# Computed density and volume per atom in crystals that contain arsenic

All density and volume per atom values in the following table come from MACE-MPA-0+D3(BJ) calculations in MACE 0.3.16. The table covers 9 crystals that contain arsenic.

```
crystal      structure  density (g/cm³)  volume per atom (Å³)
Al2In2As3P        Pmm2              4.5                  24.7
AlGaAsP          P-4m2              3.9                  21.4
La2AsN          P4/mmm              6.4                  23.7
AsI3               R-3              5.3                  35.6
Ga3Sb2As        Cmc2_1              5.5                  26.7
B4AsN3           P-6m2              2.8                  12.0
BAs           wurtzite              5.2                  13.8
CsAsO2            Pbcm              4.4                  22.9
Ga2In2Sb3As       Pmm2              5.6                  30.1
```

I see a tendency for density and volume per atom to go up together, with some exceptions. Not every pair fits. The volume per atom of La2AsN is smaller than that of AsI3 (23.7 Å³ against 35.6 Å³), although the density of La2AsN is higher (6.4 g/cm³ against 5.3 g/cm³). Mean atomic mass in u, divided by volume per atom in Å³, and multiplied by 1.6605: that is the density in g/cm³. Of all entries, La2AsN has the highest density, at 6.4 g/cm³, and B4AsN3 the lowest, at 2.8 g/cm³.